Computed mean nearest-neighbour distance and density of states near the Fermi level for crystals that contain tungsten

Here we summarize PBE+D3(BJ) calculations in GPAW of the mean nearest-neighbour distance and density of states near the Fermi level for 10 crystals that contain tungsten. Note that the mean atomic mass comes from the formula alone, not from the calculations.

| crystal | structure | mean nearest-neighbour distance (Å) | DOS within 0.2 eV of the Fermi level (states/eV per atom) | mean atomic mass (u) |
|---|---|---|---|---|
| WAs2 | I4/mmm | 2.66 | 0.630 | 111.23 |
| TaWSe2S2 | P-6m2 | 2.50 | 0.438 | 97.81 |
| HfWTeS3 | P3m1 | 2.53 | 0.390 | 97.69 |
| TiWSe4 | P-6m2 | 2.54 | 0.236 | 91.27 |
| ReWS4 | Cm | 2.39 | 0.430 | 83.05 |
| ReW2S6 | Cm | 2.40 | 0.454 | 82.92 |
| VWAs2Cl2 | P-6m2 | 2.55 | 0.611 | 75.92 |
| NbWMoS6 | P1 | 2.41 | 0.359 | 62.78 |
| NbWN2Cl2 | Cm | 2.18 | 0.303 | 62.61 |
| VWS4 | Cm | 2.36 | 0.479 | 60.50 |

Crystals with a higher mean atomic mass mostly have a larger mean nearest-neighbour distance as well, though the trend is not strict. The trend does not hold for TaWSe2S2 and VWAs2Cl2. With 97.81 u against 75.92 u, TaWSe2S2 has the higher mean atomic mass, and still its mean nearest-neighbour distance, at 2.50 Å, is smaller than that of VWAs2Cl2, at 2.55 Å.

Comparing ReWS4 with NbWMoS6 gives a further exception. The mean atomic mass is higher for ReWS4 (83.05 u against 62.78 u), but the mean nearest-neighbour distance of ReWS4 is smaller (2.39 Å against 2.41 Å). In this table, WAs2 has the largest mean nearest-neighbour distance, at 2.66 Å, and NbWN2Cl2 the smallest, at 2.18 Å.